**Change in volume per atom and density of states near the Fermi level of phosphorus-doped crystals**

For 14 phosphorus-doped crystals I ran PBEsol calculations in the unnamed code to get the change in volume per atom and density of states near the Fermi level. The values are in the table.

```
crystal,crystal structure,defect,change in volume (%),DOS within 0.4 eV of the Fermi level (states/eV per atom)
PdTe,NiAs type,"P-doped, cell of 32 atoms",-1.560,0.5
Ge3Sn5,P-43m,"P-doped, cell of 32 atoms",0.086,0.1
Zr2CS,P6_3/mmc,"P-doped, cell of 32 atoms",0.238,0.2
Sr2RuO4,I4/mmm,"P-doped, cell of 35 atoms",3.298,0.6
Zr2W2C3,R3m,"P-doped, cell of 28 atoms",3.251,0.4
Si6GeC,R3m,"P-doped, cell of 32 atoms",-0.372,0.1
Cu3SbSe4,Pmn2_1,"P-doped, cell of 32 atoms",-1.155,0.4
Ge7Pb,P3m1,"P-doped, cell of 32 atoms",-0.249,0.2
MoN,P6_3/mmc,"P-doped, cell of 32 atoms",2.999,0.4
Sb3Te2,R-3m,"P-doped, cell of 65 atoms",-0.979,0.5
Zr5Te4,I4/m,"P-doped, cell of 27 atoms",-1.006,0.7
ThB2C,R-3m,"P-doped, cell of 24 atoms",2.696,0.3
TaNbN2,P-6,"P-doped, cell of 36 atoms",2.961,0.1
NbSiC2,P3m1,"P-doped, cell of 36 atoms",2.108,0.4
```

In these crystals the density of states near the Fermi level and the change in volume per atom look unrelated.